Table of electron affinity, ionisation energy and minimum direct gap for films with (11-20) faces

The table holds calculated electron affinity, ionisation energy and minimum direct gap. It covers 9 films with (11-20) faces. The method is PBE0@PBE, and the program is GPAW. The input structures had been relaxed with PBE.

| crystal | crystal structure | film | electron affinity (eV) | ionisation energy (eV) | minimum direct gap (eV) |
|---|---|---|---|---|---|
| Sr2NF(11-20) | R-3m | 3.8 Å | 1.242 | 3.2 | 2.0 |
| Li2ZnCdP2(11-20) | R3m | 4.2 Å | 2.229 | 5.0 | 2.8 |
| SnPbTeSe(11-20) | R3m | 8.9 Å | 3.354 | 5.3 | 2.0 |
| Si3Ge(11-20) | P3m1 | 7.8 Å, H-capped | 2.572 | 5.5 | 3.4 |
| GaP(11-20) | R-3m | 7.8 Å | 3.591 | 5.8 | 2.3 |
| GaInP2(11-20) | R3m | 4.1 Å | 2.996 | 6.3 | 3.4 |
| Cd2TeSe(11-20) | P3m1 | 9.1 Å | 3.629 | 6.4 | 2.8 |
| GaInN2(11-20) | – | 7 Å, Ga at the surface | 4.437 | 6.9 | 2.4 |
| ZnSiN2(11-20) | R3m | 7.7 Å | 3.681 | 6.9 | 3.2 |

Where the ionisation energy is higher, the electron affinity is usually larger too. Compare Si3Ge(11-20) with SnPbTeSe(11-20). The ionisation energy of Si3Ge(11-20), 5.5 eV, is higher than the 5.3 eV of SnPbTeSe(11-20). The electron affinity of Si3Ge(11-20), 2.572 eV, is smaller than the 3.354 eV of SnPbTeSe(11-20). This goes against the tendency.